Computed values: ionisation energy, electron affinity and band gap of films with (110) faces

This table holds calculated ionisation energy, electron affinity and band gap for 9 films with (110) faces. The method was PBE0@PBE, run in GPAW 26.7.0. The calculations used structures already relaxed with a different method, PBE.

| crystal | crystal structure | film | ionisation energy (eV) | electron affinity (eV) | band gap (eV) |
|---|---|---|---|---|---|
| AlP(110) | zinc blende | 9.7 Å | 6.54 | 4.2 | 2.3 |
| CsKSnCl6(110) | F-43m | 11.1 Å | 8.67 | 3.9 | 4.8 |
| HfSiO4(110) | F-43m | 11.7 Å | 7.21 | 3.9 | 3.3 |
| GaN(110) | zinc blende | 6.4 Å | 7.02 | 3.7 | 3.3 |
| LiPS3(110) | C2/m | 5.6 Å | 7.53 | 3.5 | 4.0 |
| GaAs(110) | zinc blende | 4.1 Å | 5.99 | 3.1 | 2.8 |
| SiGe(110) | zinc blende | 15.8 Å, H-capped | 5.17 | 3.0 | 2.2 |
| SiC(110) | zinc blende | 9.3 Å, H-capped | 6.05 | 2.4 | 3.6 |
| CaO(110) | rock salt | 6.8 Å | 5.35 | 1.0 | 4.4 |

Here electron affinity and ionisation energy mostly rise together. A larger electron affinity usually comes with a higher ionisation energy. AlP(110) is an exception. Its electron affinity is larger than that of LiPS3(110) (4.2 eV against 3.5 eV). Yet its ionisation energy is lower: 6.54 eV against 7.53 eV. The electron affinity ranges from 1.0 eV for CaO(110) to 4.2 eV for AlP(110).